## Exercise: mean nearest-neighbour distance and band gap for crystals of space group P4/mmm that contain oxygen

The table lists the mean nearest-neighbour distance and band gap of 10 crystals of space group P4/mmm that contain oxygen. All values were calculated with r2SCAN in the unnamed code.

\begin{tabular}{lrr}
\hline
crystal & mean nearest-neighbour distance (Å) & band gap (eV) \\
\hline
SrMgO2 & 2.399 & 2.6 \\
Ba2NbInO6 & 2.184 & 0.5 \\
ScNbPb2O6 & 2.143 & 1.8 \\
InP2BrO4 & 2.139 & 0.0 \\
ScRuBi2O6 & 2.136 & 0.0 \\
Sr2TiSnO6 & 2.127 & 2.3 \\
La2YAlO6 & 2.112 & 2.3 \\
LaGdV2O6 & 2.082 & 0.0 \\
LuYAl2O6 & 1.983 & 3.5 \\
LuAl2GaO6 & 1.968 & 0.0 \\
\hline
\end{tabular}

There is no clear connection between the band gap and the mean nearest-neighbour distance in these data. SrMgO2 has the largest mean nearest-neighbour distance in the table, 2.399 Å. The smallest mean nearest-neighbour distance belongs to LuAl2GaO6, with 1.968 Å.